This table holds effective electron mass, band gap and formation energy for 10 crystals that contain hydrogen. The values come from PBE calculations run in GPAW.

```
crystal    structure  electron mass (mₑ)  band gap (eV)  formation energy (eV/atom)
NaCuH2Se2       Pccm                0.24            1.1                     -0.2633
KCuTe2H2          Pm                0.28            0.9                     -0.1739
NaAgH2S2        Pccm                0.32            1.8                     -0.3801
KNaH2S2           Pm                0.39            2.9                     -0.7148
MgZnH3F           Cm                0.48            1.9                     -0.6883
Na3AsH6O7         R3                0.49            3.9                     -1.3333
Mg4H5F3         Imm2                0.53            4.4                     -1.4110
Ba4HCl4F3      I-42m                0.57            4.3                     -2.8609
FePb2H6        Fm-3m                0.68            0.8                      0.1957
Na3VH6O7          R3                4.73            3.9                     -1.5476
```

Mg4H5F3 tops the table in band gap with 4.4 eV, while FePb2H6 comes last with 0.8 eV. Crystals with a larger band gap mostly have a lower formation energy. Compare Mg4H5F3 with Ba4HCl4F3. With 4.4 eV, Mg4H5F3 has a larger band gap than Ba4HCl4F3 (4.3 eV), and still its formation energy of -1.4110 eV/atom is higher than that of Ba4HCl4F3, which is -2.8609 eV/atom. For the 3 crystals that contain fluorine, the mean band gap is 3.5 eV. For all other crystals it is 2.2 eV.